**Calculated minimum direct gap and lattice parameter a of crystals of space group P4_2/nmc**

The following 6 crystals of space group P4_2/nmc are shown with minimum direct gap and lattice parameter a. The calculations used PW91 and were run in GPAW 26.7.0. The mean atomic mass is not a calculated result. It follows from the formula.

| crystal | minimum direct gap (eV) | a (Å) | mean atomic mass (u) |
|---|---|---|---|
| ZrS2 | 0.90 | 4.41 | 51.78 |
| ZrSe2 | 0.54 | 4.64 | 83.06 |
| SnO2 | 0.93 | 3.58 | 50.24 |
| HfO2 | 4.66 | 3.60 | 70.16 |
| TiO2 | 2.54 | 3.39 | 26.62 |
| ZrO2 | 4.18 | 3.61 | 41.07 |

ZrSe2 has the largest lattice parameter a in the table, 4.64 Å. TiO2 has the smallest lattice parameter a, 3.39 Å. The lattice parameter a and the mean atomic mass tend to go together. A larger lattice parameter a usually comes with a higher mean atomic mass.

Compare ZrS2 and HfO2. The lattice parameter a is larger for ZrS2 (4.41 Å) than for HfO2 (3.60 Å). The mean atomic mass is lower for ZrS2 (51.78 u) than for HfO2 (70.16 u). For lattice parameter a, HfO2 and ZrO2 are close, at 3.60 Å and 3.61 Å. For mean atomic mass they are far apart, at 70.16 u and 41.07 u.